This entry collects 16 films with (001) faces that contain antimony. For each one I list the work function and density of states near the Fermi level, calculated in Quantum ESPRESSO at the PBEsol level.

```
crystal           crystal structure                     film  work function (eV)  DOS within 0.2 eV of the Fermi level (states/eV per atom)
YSb(001)                  rock salt                    9.2 Å               3.978                                                       0.14
CuSb(001)                         –   7 Å, Sb at the surface               3.123                                                       0.28
PdSbSe(001)                   P2_13                   12.6 Å               4.782                                                       0.35
Zn3Sn3Sb4P2(001)                  –   14 Å, P at the surface               5.246                                                       0.35
Cu2Ag2SnSb(001)                   –  13 Å, Sb at the surface               4.735                                                       0.37
In2AuSb2(001)                  P2/c                    8.6 Å               4.304                                                       0.38
PdSb2(001)                     Pa-3                    9.7 Å               4.308                                                       0.44
GeSb(001)                 rock salt                   14.3 Å               4.326                                                       0.46
ZrSb(001)                         –   8 Å, Sb at the surface               3.978                                                       0.56
Zr3Sb2As(001)                     –   8 Å, As at the surface               3.817                                                       0.57
AuSb2(001)                     Pa-3                    6.7 Å               4.583                                                       0.62
In2Ni3Sb2(001)                 C2/m                    5.0 Å               4.295                                                       0.63
TaSb2(001)                     C2/m                    7.1 Å               4.718                                                       0.67
Zr3GaSb2(001)                     –   8 Å, Ga at the surface               3.656                                                       0.69
Zr3PbSb2(001)                     –   8 Å, Pb at the surface               3.892                                                       0.84
Ti3Sn2Sb2(001)                 C2/m                    5.4 Å               4.429                                                       0.92
```

The work function does not follow the density of states near the Fermi level in any obvious way here. Of all rows, Ti3Sn2Sb2(001) shows the highest density of states near the Fermi level, at 0.92 states/eV per atom. The lowest density of states near the Fermi level belongs to YSb(001), at 0.14 states/eV per atom.